## Volume per atom, band gap on the k-point mesh and net spin moment per atom for a set of crystals that contain lithium

The volume per atom, band gap on the k-point mesh and net spin moment per atom given here for 7 crystals that contain lithium are calculated values, obtained with PBE+U in VASP. A gap below 0.1 eV counts as zero. The mean atomic mass follows from the composition and is therefore not a calculated result.

```
crystal	volume per atom (Å³)	gap on the k-point mesh (eV)	net moment per atom (μB)	mean atomic mass (u)
Li2GdZn9 (C2/m)	15.92	0.0	0.00	63.30
Sr2LiFe3O6 (Fmmm)	13.90	0.0	0.00	37.14
LiFeSnO4 (Imma)	11.89	1.9	0.00	35.07
NaLiFe2F7 (Imma)	12.96	1.6	0.09	24.96
Li5CoOF5 (Cmmm)	8.78	1.1	0.25	17.05
NaLiMn3O7 (Fmmm)	10.48	0.9	0.75	25.56
Li2Mn3TeO8 (P6_3mc)	11.22	0.2	0.93	31.02
```

For the 3 crystals that contain iron, the mean net spin moment per atom amounts to 0.03 μB. For all others it is 0.48 μB. A larger net spin moment per atom is in general accompanied by a smaller volume per atom. The tendency is not followed by Li2Mn3TeO8 and Li5CoOF5. Although the net spin moment per atom of Li2Mn3TeO8 is larger (0.93 μB against 0.25 μB), its volume per atom is larger than that of Li5CoOF5 (11.22 Å³ against 8.78 Å³).